Below are 14 point defects in crystals that contain lithium. For each one the table gives the defect formation energy and maximum shift of a host atom, as calculated with PBE in VASP.

```
crystal	crystal structure	defect	defect formation energy (eV)	max. shift of a host atom (Å)
LiNbO3	R3c	Li-on-Nb antisite, cell of 40 atoms	11.87	0.22
Li6BrClO2	P4/mmm	O vacancy, cell of 29 atoms	6.55	0.11
LiInTe2	I-42d	In vacancy, cell of 31 atoms	3.75	0.14
Li2O	antifluorite	Li vacancy, cell of 47 atoms	3.44	0.20
LiCoO2	R-3m	Li vacancy, cell of 27 atoms	2.79	0.09
NaLiPt4	F-43m	Pt-on-Li antisite, cell of 24 atoms	2.71	0.02
Li2VAlO4	P2/m	H interstitial, cell of 33 atoms	1.59	0.35
LiYAlSi2	Imm2	Al vacancy, cell of 34 atoms	1.13	0.09
Li3As	P6/mmm	Li vacancy (6-fold site), cell of 31 atoms	1.04	0.29
LiTi2SbS6	R3	S interstitial, cell of 31 atoms	0.93	0.63
Li2ZrMoO6	R3	Zr-on-Mo antisite, cell of 40 atoms	0.67	0.21
Li2TaNbO6	R3	Nb-on-Ta antisite, cell of 40 atoms	0.45	0.03
LiMgSb	half-Heusler	Li vacancy, cell of 47 atoms	0.26	0.59
LiIn2Pt	Heusler	Pt-on-In antisite, cell of 32 atoms	-0.05	0.17
```

The largest maximum shift of a host atom in the table belongs to the S interstitial in LiTi2SbS6 (0.63 Å). The smallest maximum shift of a host atom belongs to the Pt-on-Li antisite in NaLiPt4 (0.02 Å). In this table, maximum shift of a host atom and defect formation energy show no clear relation to each other. Defects are treated as neutral, with energies taken relative to the pure elements as the source and sink of atoms.